Calculated values of elastic constant C12 and density of states near the Fermi level for 10 crystals of the Cu3Au type are collected in the table. The calculations used PW91 in SIESTA 5.4.2.

```json
[
  {"crystal": "Cu3Pt", "C12 (GPa)": 142, "DOS within 0.2 eV of the Fermi level (states/eV per atom)": 0.42},
  {"crystal": "TaAg3", "C12 (GPa)": 136, "DOS within 0.2 eV of the Fermi level (states/eV per atom)": 1.88},
  {"crystal": "Cu3Pd", "C12 (GPa)": 143, "DOS within 0.2 eV of the Fermi level (states/eV per atom)": 0.35},
  {"crystal": "Mn3Si", "C12 (GPa)": 171, "DOS within 0.2 eV of the Fermi level (states/eV per atom)": 1.08},
  {"crystal": "ZnPt3", "C12 (GPa)": 184, "DOS within 0.2 eV of the Fermi level (states/eV per atom)": 0.98},
  {"crystal": "AgPt3", "C12 (GPa)": 172, "DOS within 0.2 eV of the Fermi level (states/eV per atom)": 0.96},
  {"crystal": "YIn3", "C12 (GPa)": 39, "DOS within 0.2 eV of the Fermi level (states/eV per atom)": 0.46},
  {"crystal": "TaIr3", "C12 (GPa)": 228, "DOS within 0.2 eV of the Fermi level (states/eV per atom)": 0.38},
  {"crystal": "Ti3Au", "C12 (GPa)": 119, "DOS within 0.2 eV of the Fermi level (states/eV per atom)": 1.67},
  {"crystal": "TaRu3", "C12 (GPa)": 230, "DOS within 0.2 eV of the Fermi level (states/eV per atom)": 1.15}
]
```

The elastic constant C12 does not follow the density of states near the Fermi level in any clear way across these crystals. The 3 crystals that contain tantalum have a mean elastic constant C12 of 198 GPa, the others one of 139 GPa.